Computed mean nearest-neighbour distance and work function for films that contain yttrium

The table below lists the mean nearest-neighbour distance and work function of 14 films that contain yttrium, as calculated with PBEsol in Quantum ESPRESSO.

| crystal | crystal structure | film | mean nearest-neighbour distance (Å) | work function (eV) |
|---|---|---|---|---|
| Y3CuAu(100) | – | 8 Å, Cu at the surface | 2.82 | 3.347 |
| YScInN3(100) | C2/m | 4.9 Å | 2.25 | 3.143 |
| YScN2(010) | C2/m | 14.9 Å | 2.21 | 2.942 |
| YPt(010) | Pnma | 4.5 Å | 2.75 | 3.563 |
| YScIn2N4(110) | – | 9 Å, Y at the surface | 2.25 | 3.371 |
| YVRu2(110) | P4/mmm | 4.4 Å | 2.47 | 3.692 |
| YSb(001) | rock salt | 18.4 Å | 3.03 | 4.248 |
| Y3Ru(010) | Pnma | 4.5 Å | 2.70 | 2.806 |
| YIn2N3(001) | – | 7 Å, In at the surface | 2.36 | 4.950 |
| LaY(11-20) | WC type | 10.9 Å | 3.47 | 2.910 |
| YNi(001) | Pnma | 5.4 Å | 2.52 | 3.042 |
| YN(110) | rock salt | 8.6 Å | 2.31 | 2.654 |
| YSc3In2(10-10) | – | 9 Å, Y at the surface | 2.96 | 3.314 |
| YCo2Ge2(100) | I4/mmm | 7.8 Å | 2.41 | 4.318 |

Within this table, the work function showed no consistent dependence on the mean nearest-neighbour distance. The largest work function in the table was that of YIn2N3(001) (4.950 eV), and the smallest was that of YN(110) (2.654 eV).